### Calculated densities of states near the Fermi level of crystals that contain antimony

12 crystals that contain antimony listed. Their densities of states near the Fermi level were calculated with r2SCAN, run in VASP. Crystal structures: relaxed with PBEsol first. The values here were calculated on those. Mean atomic mass here is a formula value, not an output of the runs.

<table>
<tr><th>crystal</th><th>structure</th><th>mean atomic mass (u)</th><th>DOS within 0.2 eV of the Fermi level (states/eV per atom)</th></tr>
<tr><td>RuSbO3</td><td>R3c</td><td>54.17</td><td>0.437</td></tr>
<tr><td>InBSbN</td><td>P3m1</td><td>65.35</td><td>0.114</td></tr>
<tr><td>Co2SbP</td><td>P-6m2</td><td>67.65</td><td>0.610</td></tr>
<tr><td>CoSbTe2S2</td><td>P-6m2</td><td>83.34</td><td>0.519</td></tr>
<tr><td>GaInSbP</td><td>R3m</td><td>84.32</td><td>0.114</td></tr>
<tr><td>Cu3Sb2</td><td>Pn-3m</td><td>86.83</td><td>0.576</td></tr>
<tr><td>HfNi2Sb</td><td>Heusler</td><td>104.41</td><td>0.322</td></tr>
<tr><td>In4Sb3P</td><td>P3m1</td><td>106.94</td><td>0.035</td></tr>
<tr><td>SrPd2Sb2</td><td>I4/mmm</td><td>108.80</td><td>0.356</td></tr>
<tr><td>GaIn2Sb3</td><td>P3m1</td><td>110.77</td><td>0.015</td></tr>
<tr><td>MoSb2</td><td>Pnnm</td><td>113.16</td><td>0.692</td></tr>
<tr><td>Au4SiGeSb4</td><td>Amm2</td><td>137.56</td><td>0.345</td></tr>
</table>

The density of states near the Fermi level of MoSb2 is the highest here, 0.692 states/eV per atom. That of GaIn2Sb3 is the lowest, 0.015 states/eV per atom. No clear link between density of states near the Fermi level and mean atomic mass in this table. Mean density of states near the Fermi level for the 4 crystals that contain indium: 0.070 states/eV per atom. For the rest: 0.482 states/eV per atom. Some of these crystals exist only on paper. Whether all of them can be made is not shown by these calculations.